The table below lists the band gap, Young's modulus and entropy at 298 K of 13 crystals that contain aluminium, all calculated with PBEsol in VASP.

```
crystal     structure  band gap (eV)  Young's modulus (GPa)  entropy at 298 K (J/(K·mol of atoms))
VAlO4            Cmcm           3.11                  174.6                                   14.2
ScAlN2         P4/mmm           0.58                  422.7                                   15.6
AlBP2             R3m           0.35                  176.2                                   16.4
AlBSbN            R3m           0.00                  147.7                                   18.1
Al4RuOs          Cmmm           0.00                  335.7                                   22.5
AlNi          WC type           0.00                  199.0                                   25.4
AlGa2InP4       P-4m2           1.34                  113.1                                   26.6
Al3Rh           P-6m2           0.00                   90.8                                   27.0
Al2Cu          I4/mcm           0.00                  115.0                                   28.1
Al2CuAgS4         I-4           1.65                   74.8                                   28.9
Zr3Al      Cu3Au type           0.00                  146.7                                   32.9
ZnAl2Se4          I-4           2.20                   64.1                                   33.0
AlIn2As3        P-3m1           0.00                   66.2                                   41.5
```

In most cases, a crystal with a higher entropy at 298 K has a lower Young's modulus. An exception to the tendency is found in Al4RuOs and VAlO4, where the entropy at 298 K is higher for Al4RuOs (22.5 J/(K·mol of atoms) versus 14.2 J/(K·mol of atoms)) while the Young's modulus of Al4RuOs is higher (335.7 GPa versus 174.6 GPa). At one end of the range lies ScAlN2, with a Young's modulus of 422.7 GPa. At the other lies ZnAl2Se4, with 64.1 GPa. It should be kept in mind that such calculations say nothing about whether every one of these crystals can be made. Some exist only on paper.